Computed minimum direct gap, volume per atom and density across crystals that contain boron

We report the minimum direct gap, volume per atom and density of 8 crystals that contain boron. The values were obtained from PBE+D3(BJ) calculations in VASP 6.6.1.

| crystal | structure | minimum direct gap (eV) | volume per atom (Å³) | density (g/cm³) |
|---|---|---|---|---|
| NaBBr4 | Cmcm | 4.33 | 28.331 | 3.45 |
| AlBP2 | R3m | 1.53 | 15.684 | 2.64 |
| AlB5PN5 | Amm2 | 1.14 | 10.370 | 2.43 |
| AlB5P2N4 | Amm2 | 0.79 | 11.835 | 2.33 |
| AlB7As8 | Fmm2 | 0.62 | 18.358 | 3.97 |
| AlB4P5 | Fmm2 | 0.50 | 17.112 | 2.18 |
| GaB3AsN3 | Cm | 0.43 | 12.001 | 3.79 |
| Al2InBN4 | Amm2 | 0.17 | 14.172 | 3.45 |

Of all crystals listed, NaBBr4 has the largest minimum direct gap (4.33 eV), while Al2InBN4 has the smallest minimum direct gap (0.17 eV). The data give no clear sign that the volume per atom depends on the minimum direct gap.